## Crystals with the bcc structure: elastic constant C12, Young's modulus and lattice parameter a

Calculated values of the elastic constant C12, Young's modulus and lattice parameter a for 7 crystals with the bcc structure are collected in the table. The calculations used PBEsol in the unnamed plane-wave code.

| crystal | C12 (GPa) | Young's modulus (GPa) | a (Å) |
|---|---|---|---|
| Li | 13 | 12 | 3.435 |
| Cs | 2 | 2 | 6.010 |
| Sr | 12 | 18 | 4.678 |
| Ba | 8 | 15 | 4.882 |
| Cr | 155 | 351 | 2.814 |
| V | 150 | 104 | 2.959 |
| Mo | 173 | 326 | 3.131 |

Of all the crystals listed, Cs has the largest lattice parameter a (6.010 Å) and Cr the smallest (2.814 Å). In most cases, a crystal with a larger lattice parameter a has a lower elastic constant C12. Mo goes against this tendency. Its lattice parameter a is larger than that of Cr (3.131 Å against 2.814 Å), yet its elastic constant C12, 173 GPa, is higher than the 155 GPa of Cr.